**Computed minimum direct gap and effective hole mass for crystals of four elements**

This table gives calculated values, not measured ones: the minimum direct gap and effective hole mass of 9 crystals of four elements, obtained with GLLB-SC in GPAW 26.7.0. Before these calculations, we relax all crystal structures with r2SCAN.

| crystal | structure | minimum direct gap (eV) | hole mass (mₑ) |
|---|---|---|---|
| CaZnHgS3 | P3m1 | 1.8 | 0.581 |
| HfTi2SiO8 | Pm | 3.8 | 2.024 |
| HfTiGe2O8 | C2/m | 3.5 | 2.841 |
| Zn2BeHg3S6 | Cm | 1.4 | 0.400 |
| MgIn4HgS8 | F-43m | 2.2 | 1.245 |
| MgSnTeSe | P3m1 | 0.8 | 0.184 |
| MgZnSeS | P3m1 | 3.4 | 0.461 |
| Mg8TeSe3S4 | P3m1 | 3.1 | 0.514 |
| Mg3Zn2Cd3S8 | C2/m | 2.0 | 0.592 |

The largest effective hole mass belongs to HfTiGe2O8 (2.841 mₑ), the smallest to MgSnTeSe (0.184 mₑ). Ranking the crystals by effective hole mass and by minimum direct gap gives broadly similar orders, with a larger effective hole mass usually meaning a larger minimum direct gap. Counter to this tendency, the minimum direct gap of Mg3Zn2Cd3S8 (2.0 eV) is smaller than that of MgZnSeS (3.4 eV), even though the effective hole mass of Mg3Zn2Cd3S8 is larger (0.592 mₑ vs 0.461 mₑ). The 6 crystals that contain sulfur have a mean effective hole mass of 0.632 mₑ, the others a mean of 1.683 mₑ.